### Calculated mean nearest-neighbour distance and density of crystals of two elements

This table gives calculated values, not measured ones: the mean nearest-neighbour distance and density of 12 crystals of two elements, obtained with PBEsol in the unnamed plane-wave code.

```json
[
  {"crystal": "TiC", "structure": "P6_3/mmc", "mean nearest-neighbour distance (Å)": 2.068, "density (g/cm³)": 4.2},
  {"crystal": "In3Sn", "structure": "Cm", "mean nearest-neighbour distance (Å)": 2.857, "density (g/cm³)": 6.7},
  {"crystal": "Al4W5", "structure": "P-3m1", "mean nearest-neighbour distance (Å)": 2.607, "density (g/cm³)": 12.5},
  {"crystal": "YAu", "structure": "CsCl type", "mean nearest-neighbour distance (Å)": 3.074, "density (g/cm³)": 10.6},
  {"crystal": "TaN", "structure": "zinc blende", "mean nearest-neighbour distance (Å)": 2.041, "density (g/cm³)": 12.4},
  {"crystal": "InCu3", "structure": "Cu3Au type", "mean nearest-neighbour distance (Å)": 2.680, "density (g/cm³)": 9.3},
  {"crystal": "BaSe", "structure": "rock salt", "mean nearest-neighbour distance (Å)": 3.274, "density (g/cm³)": 5.1},
  {"crystal": "TiC2", "structure": "P6/mmm", "mean nearest-neighbour distance (Å)": 1.833, "density (g/cm³)": 5.2},
  {"crystal": "SbSe2", "structure": "C2/c", "mean nearest-neighbour distance (Å)": 2.697, "density (g/cm³)": 5.6},
  {"crystal": "K2Se3", "structure": "Cmc2_1", "mean nearest-neighbour distance (Å)": 2.760, "density (g/cm³)": 3.6},
  {"crystal": "AlCu", "structure": "P4/mmm", "mean nearest-neighbour distance (Å)": 2.572, "density (g/cm³)": 5.8},
  {"crystal": "Ti3Sn", "structure": "Pmmn", "mean nearest-neighbour distance (Å)": 2.814, "density (g/cm³)": 6.3}
]
```

Sorting by density leaves the mean nearest-neighbour distance without a recognizable pattern. The mean nearest-neighbour distance ranges from 1.833 Å for TiC2 to 3.274 Å for BaSe. A close match in density (5.1 g/cm³ for BaSe, 5.2 g/cm³ for TiC2) comes with a clear difference in mean nearest-neighbour distance (3.274 Å for BaSe, 1.833 Å for TiC2).